### Change in volume per atom and distance to the site's neighbours of aluminium-doped crystals

Listed below are 15 aluminium-doped crystals, each with its change in volume per atom and distance to the site's neighbours, all calculated with PET-OMat-S as implemented in UPET.

| crystal | crystal structure | defect | change in volume (%) | mean distance to neighbours (Å) |
|---|---|---|---|---|
| ZrTiO4 | Pmn2_1 | Al-doped, cell of 24 atoms | -1.5 | 1.88 |
| Ti3PbO8 | Cmmm | Al-doped, cell of 48 atoms | -2.5 | 1.96 |
| HfGeSn2O8 | Immm | Al-doped, cell of 24 atoms | -3.0 | 1.98 |
| TaSiC2 | P3m1 | Al-doped, cell of 36 atoms | 1.1 | 2.06 |
| YSc2N3 | P-3m1 | Al-doped, cell of 24 atoms | -1.7 | 2.23 |
| LaNiBN | P4/nmm | Al-doped, cell of 32 atoms | 1.3 | 2.26 |
| Be4NiSi | F-43m | Al-doped, cell of 24 atoms | 5.0 | 2.26 |
| KNi2Se2 | I4/mmm | Al-doped, cell of 25 atoms | 1.7 | 2.44 |
| SiGe9 | R3m | Al-doped, cell of 40 atoms | 0.5 | 2.48 |
| CoNi3Si8 | Pm-3m | Al-doped, cell of 24 atoms | 4.3 | 2.52 |
| SiSn | R3m | Al-doped, cell of 30 atoms | -1.3 | 2.55 |
| CoNi2Si6 | P-3m1 | Al-doped, cell of 36 atoms | 0.6 | 2.56 |
| Ru | fcc | Al-doped, cell of 27 atoms | 0.2 | 2.74 |
| Mn2HgSn | Pmmm | Al-doped, cell of 32 atoms | -2.2 | 2.84 |
| LaZn | CsCl type | Al-doped, cell of 32 atoms | 0.2 | 3.26 |

The change in volume per atom and the distance to the site's neighbours show no discernible correlation here. Of the crystals listed, Al-doped LaZn has the largest distance to the site's neighbours, at 3.26 Å, and Al-doped ZrTiO4 the smallest distance to the site's neighbours, at 1.88 Å. The 3 crystals that contain oxygen have a mean distance to the site's neighbours of 1.94 Å, compared with 2.52 Å for the remainder.